The following values of volume per atom, refractive index at 589 nm, onset of strong absorption and refractive index at 193 nm for 7 crystals of space group I-4 are calculated, not measured. The calculations used r2SCAN as implemented in VASP 6.6.1. It should be borne in mind that such calculations do not establish whether all of these crystals can be made. Some are only on paper.

\begin{tabular}{lrrrr}
\hline
crystal & volume per atom (Å³) & refractive index at 589 nm & onset of absorption above 10 per μm (eV) & refractive index at 193 nm \\
\hline
Na2AlBS4 & 19.435 & 2.230 & 4.81 & 2.46 \\
Zn4SiGeO8 & 11.742 & 1.863 & 4.41 & 1.93 \\
AlGaAg2Se4 & 24.708 & 2.942 & 2.59 & 2.24 \\
GaCd2AgO4 & 15.044 & 2.039 & 2.38 & 1.86 \\
Sc2CuAgS4 & 22.430 & 3.410 & 2.27 & 1.97 \\
Mg2SiSnAs4 & 25.449 & 3.973 & 2.19 & 1.51 \\
MgAg2SnSe4 & 27.358 & 2.900 & 1.82 & 2.10 \\
\hline
\end{tabular}

- There is a broad tendency for the onset of strong absorption to fall as the volume per atom rises, with some exceptions.
- The tendency does not hold for Na2AlBS4 and Zn4SiGeO8. Although Na2AlBS4 has a larger volume per atom (19.435 Å³, against 11.742 Å³ for Zn4SiGeO8), its onset of strong absorption of 4.81 eV is higher than the 4.41 eV of Zn4SiGeO8.
- MgAg2SnSe4 has the largest volume per atom in the table, at 27.358 Å³, while Zn4SiGeO8 has the smallest, at 11.742 Å³.